Results for films that contain indium: band gap and mean nearest-neighbour distance

For 16 films that contain indium, the table gives the band gap and mean nearest-neighbour distance. The values come from calculations with PBEsol, carried out in VASP.

\begin{tabular}{lrrrr}
\hline
crystal & crystal structure & film & band gap (eV) & mean nearest-neighbour distance (Å) \\
\hline
AlIn(001) & – & 9 Å, Al at the surface & 0.000 & 2.9671 \\
In10Au2Hg3(100) & – & 9 Å, Au at the surface & 0.000 & 2.9482 \\
Sc2InNi2(100) & – & 7 Å, Ni at the surface & 0.000 & 2.5412 \\
AlIn2Sb3(100) & I-4m2 & 6.8 Å & 0.000 & 2.7545 \\
Ga2InAs2P(100) & I-4m2 & 8.1 Å & 0.824 & 2.4308 \\
CsInO2(11-20) & P6\_3/mmc & 3.4 Å & 2.340 & 2.2568 \\
GaIn4As4P(010) & Imm2 & 4.2 Å & 0.887 & 2.5204 \\
AlGaInN3(100) & P2\_1 & 14.7 Å & 1.460 & 1.9294 \\
InAg9Sn2(10-10) & – & 8 Å, Sn at the surface & 0.000 & 2.8268 \\
VInC2(11-20) & R3m & 8.5 Å & 0.160 & 1.9216 \\
ScInAu2(110) & Heusler & 4.7 Å & 0.000 & 2.8069 \\
Ba3Al8In4(100) & – & 7 Å, Al at the surface & 0.000 & 2.9785 \\
InAg(11-20) & WC type & 7.9 Å & 0.000 & 2.8071 \\
InSb(100) & Imm2 & 14.0 Å & 0.000 & 2.9935 \\
Y2In3N5(110) & – & 8 Å, Y at the surface & 0.000 & 2.2573 \\
InAg2Au3Sn6(110) & – & 7 Å, Ag at the surface & 0.000 & 2.8818 \\
\hline
\end{tabular}

Of all crystals in the table, InSb(100) has the largest mean nearest-neighbour distance, at 2.9935 Å. The smallest mean nearest-neighbour distance belongs to VInC2(11-20), at 1.9216 Å. Where the band gap is larger, the mean nearest-neighbour distance is usually smaller. CsInO2(11-20) and VInC2(11-20) form an exception. The band gap of CsInO2(11-20) (2.340 eV) is larger than that of VInC2(11-20) (0.160 eV). Even so, the mean nearest-neighbour distance of CsInO2(11-20) (2.2568 Å) is larger than that of VInC2(11-20) (1.9216 Å).